GPAW 26.7.0 calculations with r2SCAN give the net spin moments per atom listed here for 15 crystals of four elements. The structures used here are PBE+D3(BJ) relaxations. Mean atomic mass is fixed by the formula, so it is not a result of these calculations.

\begin{tabular}{lrrr}
\hline
crystal & structure & mean atomic mass (u) & net moment per atom (μB) \\
\hline
VAlSe2S2 & Pm & 50.00 & 0.08 \\
ReWSe2S2 & P-6m2 & 98.69 & 0.12 \\
V2AsPS6 & Cm & 40.01 & 0.40 \\
ReMoSe2S2 & P3m1 & 84.04 & 0.13 \\
Cr2SiGeTe6 & R3 & 97.03 & 0.60 \\
VWSe2S2 & P-6m2 & 76.14 & 0.16 \\
VWMo2S8 & P3m1 & 56.93 & 0.08 \\
VMoSeS3 & P3m1 & 53.67 & 0.15 \\
VSn4SeS9 & P3m1 & 59.55 & 0.07 \\
TaVMo2Se8 & P-6m2 & 87.96 & 0.08 \\
VSn2Se4S2 & C2/m & 74.26 & 0.14 \\
VW3SeS7 & P3m1 & 75.49 & 0.08 \\
Nb3MoSe4S4 & P3m1 & 68.23 & 0.00 \\
VWTe2Se2 & P3m1 & 107.99 & 0.16 \\
ReMoSe2S2 & P-6m2 & 84.04 & 0.12 \\
\hline
\end{tabular}

No clear trend links the mean atomic mass to the net spin moment per atom in these crystals. A similar mean atomic mass need not mean a similar net spin moment per atom. ReWSe2S2 has 98.69 u and 0.12 μB, Cr2SiGeTe6 has 97.03 u and 0.60 μB.